Results for films that contain germanium: electron affinity, band gap and ionisation energy

This section reports calculated electron affinity, band gap and ionisation energy for 13 films that contain germanium. All values were obtained with WC as implemented in SIESTA. All calculations were performed on structures that had been relaxed beforehand with PBEsol.

```
crystal            crystal structure                               film  electron affinity (eV)  band gap (eV)  ionisation energy (eV)
Li4SiGeO6(010)                    Cm                              9.5 Å                     1.8           4.16                     5.9
HfGeO4(001)                     P2/c                              4.9 Å                     2.9           2.59                     5.5
ZrPtGe(110)             half-Heusler                             10.8 Å                     3.5           0.16                     3.7
Ge2Sn(11-20)                    P3m1                    8.5 Å, H-capped                     3.6           0.83                     4.4
Ge3Sn(110)                      C2/m                   11.9 Å, H-capped                     3.9           0.47                     4.3
Ge5Sn(010)                      Imm2                   18.5 Å, H-capped                     3.9           0.20                     4.1
GeSn2Te2Se(11-20)               P3m1                              6.4 Å                     4.2           0.39                     4.5
SiGeO4(110)                   C222_1                              5.0 Å                     4.3           4.18                     8.5
SiGe2Br(001)                       –  10 Å, H-capped, Br at the surface                     4.4           0.67                     5.1
SiGe2Cl(001)                       –  10 Å, H-capped, Cl at the surface                     4.9           0.72                     5.6
Ge3N4(0001)                   P6_3/m                              7.7 Å                     5.0           0.80                     5.8
CdGeN2(11-20)                   P3m1                              4.9 Å                     5.0           0.27                     5.3
TiGeO4(010)                     Cmmm                              6.4 Å                     6.1           1.76                     7.8
```

In general, the band gap is larger where the ionisation energy is higher, with some exceptions. One departure from the trend concerns CdGeN2(11-20) and Ge2Sn(11-20). With an ionisation energy of 5.3 eV, CdGeN2(11-20) lies above Ge2Sn(11-20) at 4.4 eV, but its band gap, 0.27 eV, is smaller than that of Ge2Sn(11-20), 0.83 eV. Another exception is found for Ge3N4(0001) and HfGeO4(001). Although Ge3N4(0001) has the higher ionisation energy, at 5.8 eV against 5.5 eV, its band gap of 0.80 eV is smaller than the 2.59 eV obtained for HfGeO4(001).